All values in this table were calculated with Stillinger-Weber, using LAMMPS. It covers the maximum shift of a host atom and outward shift of the neighbours of 17 selenium vacancies in crystals that contain sulfur.

| crystal | crystal structure | defect | max. shift of a host atom (Å) | mean outward shift of neighbours (Å) |
|---|---|---|---|---|
| Zn2Hg2SeS3 | Pmm2 | Se vacancy, cell of 31 atoms | 0.13 | -0.062 |
| ZnCd2Se2S | I-4m2 | Se vacancy, cell of 29 atoms | 0.06 | 0.003 |
| Zn3CdSe2S2 | P3m1 | Se vacancy (next to 3 Cd and 1 Zn), cell of 31 atoms | 0.29 | -0.187 |
| Cd5Se2S3 | R3m | Se vacancy (site 1 of 2), cell of 29 atoms | 0.06 | -0.044 |
| Hg6Te3Se2S | P3m1 | Se vacancy (site 1 of 2), cell of 35 atoms | 1.81 | -0.391 |
| Cd2SeS | P3m1 | Se vacancy (site 2 of 2), cell of 31 atoms | 0.04 | -0.026 |
| Zn6Se5S | P3m1 | Se vacancy (site 2 of 5), cell of 35 atoms | 0.05 | -0.041 |
| Cd6TeSe2S3 | Cm | Se vacancy (site 1 of 2), cell of 35 atoms | 0.09 | -0.033 |
| Cd4Se3S | P-43m | Se vacancy, cell of 31 atoms | 0.03 | -0.014 |
| ZnCd3Se2S2 | P3m1 | Se vacancy (next to 4 Cd), cell of 31 atoms | 0.08 | -0.056 |
| ZnCd2SeS2 | P3m1 | Se vacancy (site 2 of 2), cell of 35 atoms | 0.14 | -0.091 |
| Zn2SeS | P3m1 | Se vacancy, −3% biaxial strain in the (0001) plane, cell of 35 atoms | 0.43 | -0.293 |
| Zn6Te3Se2S | Pm | Se vacancy (site 1 of 2), cell of 23 atoms | 0.10 | 0.023 |
| Cd3SeS2 | P3m1 | Se vacancy, cell of 23 atoms | 0.05 | -0.037 |
| Cd3HgTe2SeS | Cm | Se vacancy, cell of 31 atoms | 1.63 | -0.450 |
| Cd3Se2S | Cm | Se vacancy (site 3 of 4), cell of 35 atoms | 0.05 | -0.030 |
| ZnCdSeS | P3m1 | Se vacancy (next to 3 Cd and 1 Zn), cell of 31 atoms | 0.11 | -0.064 |

The maximum shift of a host atom ranged from 0.03 Å for the Se vacancy in Cd4Se3S to 1.81 Å for the Se vacancy in Hg6Te3Se2S. In most cases, the crystals with the larger maximum shift of a host atom showed the smaller outward shift of the neighbours. The Se vacancy in Zn6Te3Se2S and the Se vacancy in Zn6Se5S went against this trend. The Se vacancy in Zn6Te3Se2S had the larger maximum shift of a host atom of the two (0.10 Å against 0.05 Å), yet its outward shift of the neighbours was larger: 0.023 Å against -0.041 Å. The 3 crystals that contain mercury had a mean maximum shift of a host atom of 1.19 Å, the others one of 0.11 Å.